### Calculated change in volume per atom and distance to the site's neighbours for point defects in crystals that contain selenium

For 15 point defects in crystals that contain selenium, the table gives the change in volume per atom and distance to the site's neighbours as calculated with r2SCAN in GPAW 26.7.0.

\begin{tabular}{lrrrr}
\hline
crystal & crystal structure & defect & change in volume (\%) & mean distance to neighbours (Å) \\
\hline
Ba3SeS2 & P-6m2 & 16.7\% La & -4.421 & 3.05 \\
Ag2Se & P2\_12\_12\_1 & Pb-doped, cell of 24 atoms & 3.973 & 3.22 \\
InCuSe2 & I-42d & 25\% Be & -0.487 & 2.27 \\
ZnCdSe2 & P3m1 & Al-doped, cell of 32 atoms & 1.573 & 2.47 \\
Sn4Se3S5 & R3m & 12.5\% Sb & 0.313 & 2.70 \\
ZrSe2 & P2\_1/c & 25\% Ta & -3.046 & 2.67 \\
Zn2TeSe & R3m & Bi-doped, cell of 28 atoms & 1.933 & 2.64 \\
Pb5SeS4 & Immm & 25\% P & -2.066 & 2.92 \\
MgZn2Se3 & P3m1 & B-doped, cell of 24 atoms & -2.597 & 2.17 \\
TaNbSe8 & P422 & 12.5\% S & -2.156 & 2.52 \\
YHSe & P-6m2 & Bi-doped, cell of 24 atoms & 3.171 & 3.04 \\
AgSnSe2 & R-3m & 25\% Ti & -1.803 & 2.66 \\
CdSe & wurtzite & 5.56\% Sb & 1.006 & 2.75 \\
Sb3AsSe3 & R3m & Sn-doped, cell of 28 atoms & -1.109 & 2.63 \\
Cu3PSe4 & Pmn2\_1 & 16.7\% Hg & 5.892 & 2.72 \\
\hline
\end{tabular}

Cu3PSe4 with 16.7% Hg has the largest change in volume per atom in the table, 5.892 %, and Ba3SeS2 with 16.7% La has the smallest change in volume per atom, −4.421 %. Knowing the change in volume per atom of a crystal in this table tells us little about its distance to the site's neighbours.